Below are the work function and density of states near the Fermi level of 7 films that contain tungsten. The values are results of WC calculations carried out with PySCF. Before the calculations, the structures were relaxed using PBE.

| crystal | crystal structure | film | work function (eV) | DOS within 0.2 eV of the Fermi level (states/eV per atom) |
|---|---|---|---|---|
| WMoSi2As2(100) | – | 8 Å, As at the surface | 4.718 | 0.7 |
| WMoSi4(100) | – | 8 Å, Si at the surface | 4.593 | 0.6 |
| Al2WMoSi2(100) | – | 8 Å, Al at the surface | 3.242 | 0.8 |
| WMo(010) | Cmmm | 6.7 Å | 5.067 | 1.0 |
| WMoSi2Ge2(100) | – | 8 Å, Ge at the surface | 4.328 | 0.6 |
| TaW2(10-10) | P-3m1 | 11.8 Å | 4.365 | 0.7 |
| WMo3Si8(010) | Immm | 7.9 Å | 4.572 | 0.5 |

Comparing the density of states near the Fermi level with the work function for these crystals gives no clear relation. The work function is largest for WMo(010) (5.067 eV) and smallest for Al2WMoSi2(100) (3.242 eV).